Screening results: net spin moment per atom and density of states near the Fermi level for crystals that contain iron

This table brings together the net spin moment per atom and density of states near the Fermi level of 18 crystals that contain iron. The numbers come from calculations with PW91 in GPAW 26.7.0. The geometries used here come from an earlier relaxation with PBEsol. One column, the mean atomic mass, is simply worked out from the formula rather than calculated.

| crystal | mean atomic mass (u) | net moment per atom (μB) | DOS within 0.2 eV of the Fermi level (states/eV per atom) |
|---|---|---|---|
| FePt (CsCl type) | 125.5 | 1.7 | 1.3 |
| CrFeRh4Ge2 (R-3m) | 83.1 | 1.0 | 0.9 |
| Fe4CoPd (Pm) | 64.8 | 2.0 | 0.9 |
| MnFe3 (P4/mmm) | 55.6 | 1.8 | 1.0 |
| CrFeIr4Ge2 (R-3m) | 127.7 | 0.9 | 0.9 |
| Fe2Co2Ni3Pd (Pmm2) | 64.0 | 1.4 | 0.7 |
| Fe2Ni2Pd3Pt (Pmm2) | 92.9 | 1.1 | 0.8 |
| TiTaFe2 (Heusler) | 85.1 | 0.2 | 0.8 |
| FeNi (R-3m) | 57.3 | 1.5 | 0.9 |
| Fe3Co (P4/mmm) | 56.6 | 2.2 | 0.7 |
| FeCo2Pd5 (Pm) | 88.2 | 1.0 | 0.9 |
| SrCaTaFeO6 (F-43m) | 46.0 | 0.5 | 0.2 |
| Fe6CoPd (Amm2) | 62.6 | 2.2 | 0.8 |
| Fe2Co4GePb (P4/mmm) | 78.4 | 1.2 | 0.7 |
| ScFeGe (P-62m) | 57.8 | 0.5 | 1.1 |
| Zn2CrFe (P4/mmm) | 59.7 | 1.3 | 0.7 |
| TiFe3O6 (R3) | 31.1 | 1.0 | 0.5 |
| MnFePd3Pt3 (Amm2) | 126.9 | 1.1 | 0.8 |

FeNi and ScFeGe have nearly the same mean atomic mass (57.3 u and 57.8 u), but their values of net spin moment per atom differ clearly: 1.5 μB against 0.5 μB. In this table, the mean atomic mass and the net spin moment per atom show no clear relation to each other. Of all the crystals, 6 contain cobalt. Their mean net spin moment per atom is 1.7 μB, against 1.1 μB for the remaining ones.